**Volume per atom and density for a set of crystals of three elements**

Given below are volume per atom and density of 12 crystals of three elements, as calculated with AM05 using VASP. Mean atomic masses are taken from the formulas, not from the calculations.

| crystal | volume per atom (Å³) | mean atomic mass (u) | density (g/cm³) |
|---|---|---|---|
| PtTeSe (P3m1) | 22.0 | 134 | 10.12 |
| ZrGeTe (P4/nmm) | 21.0 | 97 | 7.69 |
| BaZn2As2 (I4/mmm) | 22.5 | 84 | 6.16 |
| CaPd2Ge2 (I4/mmm) | 18.4 | 80 | 7.19 |
| CeRh3B2 (P6/mmm) | 12.9 | 78 | 10.08 |
| PbTiO3 (cubic perovskite) | 12.1 | 61 | 8.32 |
| BaMoO3 (cubic perovskite) | 13.0 | 56 | 7.17 |
| SrMn2P2 (P-3m1) | 17.4 | 52 | 4.96 |
| BaTiO3 (Amm2) | 13.0 | 47 | 5.97 |
| Ti3AlC (Pm-3m) | 14.2 | 37 | 4.28 |
| KNbO3 (cubic perovskite) | 12.7 | 36 | 4.71 |
| BPO4 (I-4) | 10.9 | 18 | 2.69 |

A tendency is seen: as the mean atomic mass rises, the volume per atom mostly rises with it. Compare PbTiO3 (mean atomic mass 61 u, volume per atom 12.1 Å³) with Ti3AlC (mean atomic mass 37 u, volume per atom 14.2 Å³). PbTiO3 has the higher mean atomic mass, yet the smaller volume per atom. Another exception is given by CeRh3B2 and SrMn2P2. The mean atomic mass of CeRh3B2 is higher, at 78 u against 52 u, but its volume per atom of 12.9 Å³ is smaller than that of SrMn2P2, which is 17.4 Å³. The volume per atom ranges from 10.9 Å³ for BPO4 to 22.5 Å³ for BaZn2As2.